# Crystals of two elements: density and volume per atom

This table summarises the density and volume per atom of 13 crystals of two elements. The values are not measured but were calculated with vdW-DF-cx in SIESTA 5.4.2. It should be kept in mind that the mean atomic mass is determined by the formula, not by the calculations.

| crystal | mean atomic mass (u) | density (g/cm³) | volume per atom (Å³) |
|---|---|---|---|
| Te2Se (C2) | 111.4 | 6.15 | 30.1 |
| HfCl4 (P2/c) | 64.1 | 3.95 | 26.9 |
| MgCl2 (P6_3/mmc) | 31.7 | 1.98 | 26.6 |
| PdBr2 (R-3m) | 88.7 | 6.34 | 23.3 |
| LaAl2 (cubic Laves) | 64.3 | 4.83 | 22.1 |
| NaSi (CsCl type) | 25.5 | 2.06 | 20.6 |
| CuSe (P6_3/mmc) | 71.3 | 5.77 | 20.5 |
| PdSe2 (Pbca) | 88.1 | 7.23 | 20.2 |
| CuSe (P4/nmm) | 71.3 | 6.32 | 18.7 |
| TaNb (CsCl type) | 136.9 | 12.83 | 17.7 |
| Ti3Ir (Pm-3n) | 84.0 | 9.09 | 15.3 |
| SiO2 (P6_222) | 20.0 | 2.40 | 13.9 |
| BN (rock salt) | 12.4 | 3.83 | 5.4 |

Te2Se stands at the upper end of the range, with a volume per atom of 30.1 Å³, and BN at the lower end, with 5.4 Å³. No clear relation between the volume per atom and the mean atomic mass is evident in this table. For NaSi and PdSe2 the volume per atom is practically the same (20.6 Å³ and 20.2 Å³), whereas the mean atomic mass is not (25.5 u and 88.1 u).